**Calculated mean nearest-neighbour distance and minimum direct gap of films that contain lithium**

Below are the mean nearest-neighbour distance and minimum direct gap of 10 films that contain lithium. They come from PBE calculations in VASP.

| crystal | crystal structure | film | mean nearest-neighbour distance (Å) | minimum direct gap (eV) |
|---|---|---|---|---|
| Li5Zn7Ag2P7(110) | – | 14 Å, Ag at the surface | 2.47 | 0.6 |
| LiSbSe2(010) | Cm | 5.7 Å | 2.58 | 0.8 |
| LiZnP(110) | – | 14 Å, Li at the surface | 2.45 | 1.3 |
| LiAgF2(110) | I-42d | 9.2 Å | 1.93 | 1.9 |
| Li2TaSbO6(11-20) | R-3 | 10.4 Å | 1.94 | 2.2 |
| LiCuCl2(11-20) | P3m1 | 3.9 Å | 2.26 | 2.5 |
| Li2O(111) | antifluorite | 10.7 Å | 2.00 | 2.9 |
| CsLiTeO4(100) | I-4 | 6.0 Å | 1.98 | 3.0 |
| LiC(100) | Immm | 5.4 Å | 1.71 | 3.4 |
| CsLiBr2(100) | P4/nmm | 10.5 Å | 2.79 | 4.2 |

Mean nearest-neighbour distance and minimum direct gap vary without a clear pattern across the table. The largest mean nearest-neighbour distance in the table belongs to CsLiBr2(100) (2.79 Å). The smallest mean nearest-neighbour distance belongs to LiC(100) (1.71 Å).